# Calculated values of band gap, ionisation energy and electron affinity across sheets that contain oxygen

For 6 sheets that contain oxygen, the table reports the band gap, ionisation energy and electron affinity. All entries come from PBE+rVV10L calculations that we run in VASP. All calculations use structures that we first relax with PBE+D3(BJ).

```
crystal	form	band gap (eV)	ionisation energy (eV)	electron affinity (eV)
NaBH4O4	single layer	4.60	5.945	1.4
PbO	2 layers	2.33	4.750	2.4
SbBrO	2 layers	1.56	6.625	5.1
SnO	4 layers	0.26	4.277	4.0
MgH2O2	single layer	3.22	4.499	1.3
SnO2	2 layers	2.22	8.315	6.1
```

The electron affinity and the band gap run in opposite directions: where the electron affinity is larger, the band gap is usually smaller. One exception is SnO2: its electron affinity is larger than that of SnO (6.1 eV against 4.0 eV), yet its band gap is larger (2.22 eV against 0.26 eV). Of all entries, NaBH4O4 shows the largest band gap, at 4.60 eV, while SnO shows the smallest band gap, at 0.26 eV.